For 8 crystals of space group I4/mcm that contain oxygen, the volume per atom and lattice parameter c were computed with AM05 in SIESTA. The table shows them.

```
crystal  volume per atom (Å³)   c (Å)
BaZrO3                  14.75  8.3938
SrTiO3                  11.89  7.8211
SrZrO3                  13.84  8.3432
ZnSnO3                  11.95  7.7958
SnPbO3                  13.81  8.4248
SrSnO3                  13.53  8.3492
LaAlO3                  10.87  7.6046
CaSnO3                  12.83  8.2257
```

As a tendency, a larger lattice parameter c goes with a larger volume per atom. SrTiO3 and ZnSnO3 go against this. The lattice parameter c of SrTiO3 is larger (7.8211 Å against 7.7958 Å), but its volume per atom is smaller (11.89 Å³ against 11.95 Å³).